I ran HSE06 calculations in the unnamed code for 17 crystals of four elements and collected their band gap, mean nearest-neighbour distance and formation energy in the table below. The mean atomic mass in the table is not a calculated result. It follows directly from the chemical formula.

```
crystal      structure  band gap (eV)  mean nearest-neighbour distance (Å)  mean atomic mass (u)  formation energy (eV/atom)
Ti2Mo2SiGe        P4mm            0.0                               2.5592                 64.72                      -0.494
Ga4InAs4N          R3m            0.0                               2.3198                 70.74                      -0.304
Ga3BSb3N            Cm            0.0                               2.1360                 74.91                       0.154
ZrTaNb2N4         P3m1            0.0                               2.1971                 64.25                      -1.366
Ni2Pt2SiGe        P4mm            0.0                               2.3351                101.38                      -0.639
Zr4Ti4CdAg3       I4mm            0.0                               2.8495                 82.70                      -0.050
Ti2Ta2CN          P3m1            0.0                               2.1264                 80.61                      -1.002
Ti2VMoN2          Imm2            0.0                               1.9782                 45.11                      -0.987
ZnCu2GeSe4       I-42m            0.9                               2.4128                 72.62                      -0.492
In2Cu2Se3S          C2            1.0                               2.4171                 78.21                      -0.605
GaInHgTe4          I-4            1.4                               2.6962                127.93                      -0.418
ZnCd4Te4Se       I-4m2            1.5                               2.7441                110.44                      -0.623
Zn3CdHg2O6          Cm            1.8                               2.0441                 67.14                      -0.930
MgCdTeS             Cm            2.1                               2.5721                 74.09                      -0.985
MgCu2SiS4       Pmn2_1            3.1                               2.2194                 38.47                      -0.863
Lu2VBiO8           I-4            3.5                               1.9206                 61.49                      -2.501
Mg2SiGeO6         C2/m            5.7                               1.8661                 24.53                      -2.364
```

Mean nearest-neighbour distance and mean atomic mass broadly move together. Most crystals with a larger mean nearest-neighbour distance also have a higher mean atomic mass. Not every crystal fits. Compared with Ti2Ta2CN, Ti2Mo2SiGe has a larger mean nearest-neighbour distance (2.5592 Å versus 2.1264 Å) but a lower mean atomic mass (64.72 u versus 80.61 u). No crystal in the table exceeds Zr4Ti4CdAg3 in mean nearest-neighbour distance (2.8495 Å), and none falls below Mg2SiGeO6 (1.8661 Å).